# Table of density, maximum zone-centre phonon frequency without LO shift and elastic constant C33 for crystals that contain iridium

For 15 crystals that contain iridium, we calculated the density, maximum zone-centre phonon frequency without LO shift and elastic constant C33 with PET-OMat-S, using UPET. The results are collected in the table below.

\begin{tabular}{lrrr}
\hline
crystal & density (g/cm³) & max. phonon at Γ, no LO shift (cm⁻¹) & C33 (GPa) \\
\hline
CoIrSi4 (P4/mmm) & 7.1 & 375.11 & 219.9 \\
V2IrRuO6 (R3) & 7.6 & 592.76 & 238.2 \\
Ni3IrSi4 (R3) & 8.3 & 379.89 & 305.4 \\
Al3CoNiIr (P3m1) & 8.6 & 359.45 & 345.3 \\
Co3IrSi3Ge (R3) & 9.1 & 392.96 & 352.4 \\
NiIrSi2 (P4mm) & 9.9 & 394.34 & 377.1 \\
Cu5Ir (R-3m) & 10.6 & 245.32 & 316.9 \\
PtIr3Si4 (P4mm) & 12.9 & 390.20 & 310.2 \\
TlIr2Ge2 (P-3m1) & 13.0 & 269.87 & 336.0 \\
NiIrAs (P4/nmm) & 13.3 & 309.80 & 328.3 \\
Ag2RhIr (P3m1) & 13.4 & 207.12 & 237.6 \\
V2Cu3Ir3 (P-4m2) & 13.6 & 258.52 & 317.4 \\
CuAgIr (P3m1) & 13.8 & 219.09 & 262.7 \\
Ir4Si3Ge (R3) & 13.8 & 327.81 & 331.2 \\
CrFeIr4Ge2 (R-3m) & 14.7 & 288.46 & 191.5 \\
\hline
\end{tabular}

As a rule, the maximum zone-centre phonon frequency without LO shift tends to be lower where the density is higher. An example that does not fit is Ir4Si3Ge, whose density (13.8 g/cm³) is higher than that of Cu5Ir (10.6 g/cm³), although its maximum zone-centre phonon frequency without LO shift (327.81 cm⁻¹) is higher than that of Cu5Ir (245.32 cm⁻¹). Likewise, NiIrSi2 has a higher density than CoIrSi4, at 9.9 g/cm³ compared with 7.1 g/cm³, and still its maximum zone-centre phonon frequency without LO shift is higher, with 394.34 cm⁻¹ for NiIrSi2 against 375.11 cm⁻¹ for CoIrSi4.